### Crystals that contain sulfur compared by mean nearest-neighbour distance and formation energy

For 20 crystals that contain sulfur, the mean nearest-neighbour distance and formation energy were calculated with PBEsol using VASP 6.6.1, and the results are collected below.

| crystal | structure | mean nearest-neighbour distance (Å) | formation energy (eV/atom) |
|---|---|---|---|
| MgBe3HgS5 | R3m | 2.161 | -0.8504 |
| AlCdS2F | P4/mmm | 2.261 | -1.2383 |
| Ta3SbS10 | P4mm | 2.316 | -0.2741 |
| Zn7SeS6 | Imm2 | 2.327 | -0.7900 |
| ScCuS2 | P-4m2 | 2.332 | -1.1685 |
| Zn5SeS4 | I-4m2 | 2.336 | -0.7796 |
| Zn2SeS | R3m | 2.350 | -0.7278 |
| In2Cu2TeSeS2 | P1 | 2.382 | -0.3691 |
| MnZnCdS3 | Imm2 | 2.383 | -0.6062 |
| Zn2Cd2SeS3 | Fmm2 | 2.397 | -0.6720 |
| Ca2Zn2S3O | Pmm2 | 2.407 | -1.4388 |
| KLiTaNbS6 | R3 | 2.419 | -0.9601 |
| Tl2SnAs2S6 | P-3 | 2.453 | -0.3114 |
| AgSbS2 | R-3 | 2.487 | -0.1792 |
| Ba2SrSc2S6 | I4mm | 2.599 | -2.0226 |
| Mg5TeS4 | R-3m | 2.645 | -1.3057 |
| Sn4Te2SeS5 | Cm | 2.650 | -0.3114 |
| Hg3SnTeS3 | Pmm2 | 2.740 | -0.1422 |
| ScTlSeS | P2/m | 2.754 | -1.3089 |
| SnPb3Te3S | P4/mmm | 3.054 | -0.3589 |

The largest mean nearest-neighbour distance belongs to SnPb3Te3S, and the smallest to MgBe3HgS5. In this table, the mean nearest-neighbour distance and the formation energy show no clear relation.